Calculations with LDA in the unnamed plane-wave code gave the change in volume per atom and substitution energy listed here for 11 point defects in crystals that contain carbon.

```json
[
  {"crystal": "Ta2W2CN3", "crystal structure": "Cmm2", "defect": "Nb-doped, cell of 32 atoms", "change in volume (%)": 0.4, "substitution energy (eV)": -1.91},
  {"crystal": "Hf4CN2", "crystal structure": "I4/mmm", "defect": "O-doped, cell of 35 atoms", "change in volume (%)": 0.0, "substitution energy (eV)": -1.60},
  {"crystal": "Ti6C5N", "crystal structure": "C2/m", "defect": "S-doped, cell of 36 atoms", "change in volume (%)": 2.6, "substitution energy (eV)": -0.30},
  {"crystal": "YTaC2", "crystal structure": "R-3m", "defect": "Hf-doped, cell of 28 atoms", "change in volume (%)": 1.0, "substitution energy (eV)": 0.02},
  {"crystal": "TaCr3CN3", "crystal structure": "P3m1", "defect": "B-doped, cell of 32 atoms", "change in volume (%)": 0.6, "substitution energy (eV)": 0.56},
  {"crystal": "Si4Ge2C", "crystal structure": "Cm", "defect": "Co-doped, cell of 28 atoms", "change in volume (%)": -2.6, "substitution energy (eV)": 0.60},
  {"crystal": "ZrHfC", "crystal structure": "Pmn2_1", "defect": "W-doped, cell of 24 atoms", "change in volume (%)": -1.8, "substitution energy (eV)": 0.65},
  {"crystal": "Nb2CN", "crystal structure": "P-6m2", "defect": "B-doped, cell of 48 atoms", "change in volume (%)": 0.5, "substitution energy (eV)": 1.38},
  {"crystal": "SrCaAs4C2", "crystal structure": "Pmmm", "defect": "Na-doped, cell of 32 atoms", "change in volume (%)": -2.0, "substitution energy (eV)": 1.73},
  {"crystal": "SiC", "crystal structure": "P6_3mc", "defect": "Fe-doped, cell of 32 atoms", "change in volume (%)": 0.0, "substitution energy (eV)": 3.52},
  {"crystal": "TaNbC2", "crystal structure": "P-6m2", "defect": "Sb-doped, cell of 36 atoms", "change in volume (%)": 1.3, "substitution energy (eV)": 3.57}
]
```

For change in volume per atom, the extremes were S-doped Ti6C5N at 2.6 % and Co-doped Si4Ge2C at -2.6 %. In this set, the substitution energy did not follow the change in volume per atom in any recognisable pattern. Averaged over the 5 crystals that contain nitrogen, the change in volume per atom was 0.8 %, compared with -0.7 % for the others.

We considered neutral defects only, and their energies refer to the pure elements as the source and sink of atoms.